### Comparison of films that contain magnesium by band gap, electron affinity and ionisation energy

This entry collects 7 films that contain magnesium. For each one, the band gap, electron affinity and ionisation energy were calculated with PBE+D3(BJ), and the runs were done in GPAW 26.7.0. Be aware that the structures were not relaxed with the same method. The relaxation was done earlier with PBEsol.

| crystal | crystal structure | film | band gap (eV) | electron affinity (eV) | ionisation energy (eV) |
|---|---|---|---|---|---|
| MgSe(10-10) | wurtzite | 11.0 Å | 2.68 | 3.54 | 6.228 |
| MgZn2CdS4(11-20) | P3m1 | 7.8 Å | 2.51 | 3.67 | 6.181 |
| MgCdTeS(11-20) | P3m1 | 8.6 Å | 1.95 | 3.88 | 5.832 |
| Mg3ZnS4(11-20) | P-6m2 | 10.6 Å | 2.19 | 3.56 | 5.758 |
| MgZnTe2(11-20) | P3m1 | 8.8 Å | 2.30 | 3.29 | 5.591 |
| MgGeAs2(010) | Pna2_1 | 8.4 Å | 1.12 | 4.09 | 5.209 |
| MgPbO2(100) | P4/nmm | 4.0 Å | 1.84 | 2.76 | 4.601 |

The band gap spans a range from 1.12 eV for MgGeAs2(010) up to 2.68 eV for MgSe(10-10), which mark the smallest and largest values in the set. Looking down the table, you will see that a larger band gap mostly comes with a higher ionisation energy, although not in every case. MgCdTeS(11-20) runs against this trend. Its ionisation energy is higher than that of MgZnTe2(11-20) (5.832 eV against 5.591 eV), yet its band gap is smaller (1.95 eV against 2.30 eV).